# Electron affinity, minimum direct gap and ionisation energy of films that contain silicon: calculated values

Listed below are 7 films that contain silicon with their electron affinity, minimum direct gap and ionisation energy. These are calculated values, obtained with PBEsol in the unnamed code.

| crystal | crystal structure | film | electron affinity (eV) | minimum direct gap (eV) | ionisation energy (eV) |
|---|---|---|---|---|---|
| SiGe(110) | zinc blende | 9.8 Å, H-capped | 3.49 | 0.977 | 4.47 |
| MgSiN2(11-20) | P3m1 | 10.8 Å | 2.93 | 1.663 | 4.60 |
| Si2GeSn(11-20) | R3m | 6.1 Å, H-capped | 3.39 | 1.335 | 4.72 |
| Ag2SiTe3(010) | Cmc2_1 | 3.8 Å | 3.90 | 1.412 | 5.06 |
| ZnSiO3(11-20) | R-3 | 4.8 Å | 4.14 | 2.817 | 6.96 |
| SiGeO4(010) | Cmmm | 15.3 Å | 5.38 | 2.350 | 7.70 |
| SnSiO4(100) | I-4 | 13.1 Å | 5.53 | 2.551 | 8.06 |

The electron affinity and the ionisation energy tend to rise together: crystals with a larger electron affinity mostly show a higher ionisation energy. For SiGe(110) and MgSiN2(11-20) the tendency is reversed. The electron affinity is 3.49 eV for SiGe(110) and 2.93 eV for MgSiN2(11-20), while the ionisation energy is 4.47 eV and 4.60 eV, so that the ionisation energy of SiGe(110) is lower despite its larger electron affinity. Taking separately the 3 crystals that contain oxygen, I find a mean electron affinity of 5.02 eV, compared with 3.43 eV for the other crystals. At 5.53 eV, the electron affinity of SnSiO4(100) is the largest in the table. That of MgSiN2(11-20), at 2.93 eV, is the smallest.